### Band gap, electron affinity and mean nearest-neighbour distance across films that contain oxygen

Here are 10 films that contain oxygen with their band gap, electron affinity and mean nearest-neighbour distance. The values come from HSE06 calculations run in the unnamed code.

| crystal | crystal structure | film | band gap (eV) | electron affinity (eV) | mean nearest-neighbour distance (Å) |
|---|---|---|---|---|---|
| BeO(101) | P4_2/mnm | 4.6 Å | 6.9 | 1.397 | 1.515 |
| ZnMoO4(110) | P2/c | 7.2 Å | 4.1 | 4.946 | 1.793 |
| YVO4(101) | I4_1/a | 4.6 Å | 5.1 | 2.783 | 1.777 |
| MgVO3(010) | Cmcm | 20.3 Å | 3.6 | 3.071 | 1.812 |
| SrNiO3(10-10) | P6_3mc | 4.6 Å | 3.3 | 2.073 | 1.982 |
| TiO2(101) | I4_1/amd | 10.5 Å | 4.2 | 4.390 | 1.854 |
| TiZnO3(10-11) | R-3 | 8.4 Å | 4.6 | 3.151 | 1.849 |
| Li2O(010) | Pnma | 4.6 Å | 3.7 | 1.038 | 1.810 |
| ZnGeO3(100) | Pnma | 7.6 Å | 3.2 | 4.402 | 1.856 |
| CuScO2(11-20) | R-3m | 6.4 Å | 3.6 | 1.529 | 1.869 |

The band gap ranges from 3.2 eV for ZnGeO3(100) up to 6.9 eV for BeO(101). Crystals with a larger mean nearest-neighbour distance mostly have a smaller band gap, though not in every case. TiO2(101) doesn't fit that tendency. Its mean nearest-neighbour distance is larger than that of MgVO3(010) (1.854 Å against 1.812 Å), yet its band gap is larger (4.2 eV against 3.6 eV).